Calculated volume per atom and estimated Vickers hardness of crystals that contain arsenic

The table lists the volume per atom and estimated Vickers hardness of 8 crystals that contain arsenic, calculated with PBE in GPAW. The mean atomic mass is not a calculated result but follows from the formula.

```
crystal            volume per atom (Å³)  estimated Vickers hardness (GPa)  mean atomic mass (u)
B3SbAs2 (Imm2)                   15.296                             16.41                  50.7
AlAs (wurtzite)                  23.583                              5.80                  51.0
Al2InAs2N (I-4m2)                19.648                              5.46                  55.4
Al3SbAs2 (Imm2)                  25.598                              5.36                  58.8
Ga3BAs4 (P-43m)                  21.153                              7.35                  65.0
GaAs (R-3m)                      24.372                              5.57                  72.3
In2AsP (P-4m2)                   27.866                              4.21                  83.9
In4Sb3As (P-43m)                 34.370                              3.01                 112.4
```

Crystals with a larger volume per atom mostly have a lower estimated Vickers hardness. AlAs and Al2InAs2N go against this tendency. The volume per atom of AlAs is larger (23.583 Å³ against 19.648 Å³), yet its estimated Vickers hardness is higher: 5.80 GPa against 5.46 GPa. B3SbAs2 has the highest estimated Vickers hardness, 16.41 GPa, while In4Sb3As has the lowest, 3.01 GPa.